We ran PBE calculations in VASP 6.6.1 on 12 crystals that contain manganese, and the table shows the resulting density of states near the Fermi level and density. The mean atomic mass is included for reference and is fixed by the formula, not by any calculation.

```
crystal            DOS within 0.2 eV of the Fermi level (states/eV per atom)  density (g/cm³)  mean atomic mass (u)
MnFe6Co (Pmm2)                                                         1.277              9.1                  56.1
Mn3Sn (P6_3/mmc)                                                       0.867              8.5                  70.9
Mn5NiGeSn (Amm2)                                                       0.847              8.4                  65.6
MnMoCS (P-6m2)                                                         0.828              6.8                  48.7
TaNbMn2Ru4 (R-3m)                                                      0.751             11.0                  98.5
MnFeB2 (Amm2)                                                          0.542              6.7                  33.1
Mn2TeS (R3m)                                                           0.533              4.2                  67.4
MnSe (rock salt)                                                       0.506              5.7                  67.0
MnZn3 (P6_3/mmc)                                                       0.435              7.4                  62.8
MnRuO3 (R3c)                                                           0.399              6.5                  40.8
CsYMn2O6 (P-6m2)                                                       0.128              5.4                  42.8
MnO (wurtzite)                                                         0.075              4.2                  35.5
```

Sorting the table by density of states near the Fermi level shows the density mostly rising with it, so crystals with a higher density of states near the Fermi level usually have a higher density. One exception to this is Mn2TeS, which has a higher density of states near the Fermi level than MnRuO3 (0.533 states/eV per atom against 0.399 states/eV per atom), yet its density of 4.2 g/cm³ is lower than the 6.5 g/cm³ of MnRuO3.

Calculations of this kind do not tell us whether all of these crystals can actually be made, and some of them exist only on paper.